**Calculated density and lattice parameter a for crystals of space group P3m1 that contain antimony**

The table lists 15 crystals of space group P3m1 that contain antimony. For each, it gives the density and lattice parameter a. All values were calculated with WC in Quantum ESPRESSO.

| crystal | density (g/cm³) | a (Å) |
|---|---|---|
| Al2SbAs | 4.012 | 4.17 |
| AlGa3SbP3 | 4.220 | 3.95 |
| AlGaSbP | 4.234 | 4.08 |
| AlInSbP | 4.507 | 4.24 |
| AlGaSbAs | 4.710 | 4.17 |
| Al2InSb3 | 4.780 | 4.44 |
| AlGa2SbAs2 | 4.882 | 4.12 |
| AlGa3SbAs3 | 4.979 | 4.08 |
| Ga2SbP | 5.001 | 4.07 |
| InAlSb2 | 5.034 | 4.47 |
| AlGaSbN | 5.355 | 3.13 |
| Ga2SbAs | 5.454 | 4.15 |
| Ga2InSbAs2 | 5.488 | 4.20 |
| Ga2BSbAs2 | 5.534 | 3.90 |
| CuAuBiSb | 11.142 | 4.39 |

Among these crystals, InAlSb2 has the largest lattice parameter a. AlGaSbN has the smallest one. Sort the crystals by lattice parameter a. The density then shows no clear order.